Calculated distance to the site's neighbours and maximum gap near the Fermi level of point defects in crystals that contain sulfur

The table lists the distance to the site's neighbours and maximum gap near the Fermi level of 10 point defects in crystals that contain sulfur. All values were calculated with PBE+D3 in SIESTA.

| crystal | crystal structure | defect | mean distance to neighbours (Å) | max. gap near the Fermi level (eV) |
|---|---|---|---|---|
| ZnCd2SeS2 | Imm2 | 25% In | 2.64 | 0.68 |
| SnSeS | P-3m1 | I-doped, cell of 24 atoms | 3.07 | 0.74 |
| Zn2SeS | R3m | 25% P | 2.33 | 1.50 |
| Ga2SeS | R3m | Te-doped, cell of 28 atoms | 2.67 | 0.98 |
| Cu2ZnSnS4 | I-4 | 6.25% Cl | 2.58 | 0.35 |
| Cd4SeS3 | P-43m | Sb-doped, cell of 32 atoms | 2.77 | 0.45 |
| ZnHgS2 | P3m1 | 4.17% Sb | 2.64 | 0.27 |
| Cd4Se3S | Cm | 16.7% As | 2.60 | 0.59 |
| Sb2S3 | – | 16.7% I, sheet | 3.46 | 0.39 |
| Mg2Hg2SeS3 | P3m1 | 25% Al | 2.42 | 0.38 |

Sorting the crystals by distance to the site's neighbours does not put them in any clear order of maximum gap near the Fermi level. The largest maximum gap near the Fermi level in the table belongs to Zn2SeS with 25% P, with 1.50 eV. The smallest belongs to ZnHgS2 with 4.17% Sb, with 0.27 eV.